Computed band gaps of selected crystals of three elements

The table lists the band gaps of 7 crystals of three elements, calculated with G0W0@PBE in VASP 6.6.1. Prior to these calculations, the structures had been relaxed with PBEsol. The mean atomic mass is not a result of the calculations but follows from the formula.

```
crystal            band gap (eV)  mean atomic mass (u)
GaAlN2 (Pmc2_1)            4.360                 31.18
MgCdF4 (P4/mmm)            6.897                 35.45
Cs2SiF6 (Fm-3m)           11.030                 45.32
BaTiO3 (P4mm)              3.350                 46.64
GaInS3 (R32)               1.116                 56.14
Zn2SeS (Cm)                2.826                 60.45
CsInO2 (P6_3/mmc)          3.349                 69.93
```

Crystals with a larger band gap tend to have a lower mean atomic mass, though not without exceptions. One departure from this is found for Cs2SiF6 compared with GaAlN2. The band gap is larger for Cs2SiF6 (11.030 eV against 4.360 eV), but the mean atomic mass is higher (45.32 u against 31.18 u). The tendency is also broken by CsInO2 and GaInS3: the band gap is larger for CsInO2 (3.349 eV) than for GaInS3 (1.116 eV), yet the mean atomic mass of CsInO2, 69.93 u, is higher than the 56.14 u found for GaInS3. The largest band gap in the table is found for Cs2SiF6 (11.030 eV), the smallest for GaInS3 (1.116 eV). BaTiO3 and CsInO2 have nearly the same band gap (3.350 eV and 3.349 eV) but clearly different values of the mean atomic mass (46.64 u and 69.93 u).